**Calculated densities of crystals that contain antimony**

For 10 crystals that contain antimony, the densities listed here come from calculations with WC, carried out in Quantum ESPRESSO. One column stands apart: the mean atomic mass is read off the formula, not obtained from the calculations.

| crystal | structure | density (g/cm³) | mean atomic mass (u) |
|---|---|---|---|
| AlGa3SbP3 | P3m1 | 4.2 | 56 |
| AlGaSbP | P3m1 | 4.2 | 62 |
| AlInSbP | P3m1 | 4.5 | 74 |
| AlGa2SbAs2 | P3m1 | 4.9 | 73 |
| GaAlSb2 | P-4m2 | 4.9 | 85 |
| Ga2SbAs | P3m1 | 5.5 | 84 |
| In3Sb2P | I-4m2 | 5.5 | 103 |
| GaAlSb2 | P4/mmm | 6.1 | 85 |
| GeBiSbSe4 | I-4m2 | 6.5 | 103 |
| SrHfSb2Te2 | P4mm | 7.7 | 127 |

Taken as a group, the 6 crystals that contain aluminium reach an average density of 4.8 g/cm³, whereas the rest average 6.3 g/cm³. As a rule, crystals with a higher density here also have a higher mean atomic mass, though the pattern is not without exceptions. The comparison between Ga2SbAs and GaAlSb2 (P-4m2) breaks the pattern. The density is 5.5 g/cm³ for Ga2SbAs and 4.9 g/cm³ for GaAlSb2 (P-4m2), but the mean atomic mass of Ga2SbAs, 84 u, is lower than the 85 u found for GaAlSb2 (P-4m2). Density is mean atomic mass divided by volume per atom, so heavier atoms do not guarantee a denser crystal if they are spread out enough. That is what happens with GaAlSb2 (P-4m2): its volume per atom is 28.81 Å³, while that of Ga2SbAs is 25.59 Å³.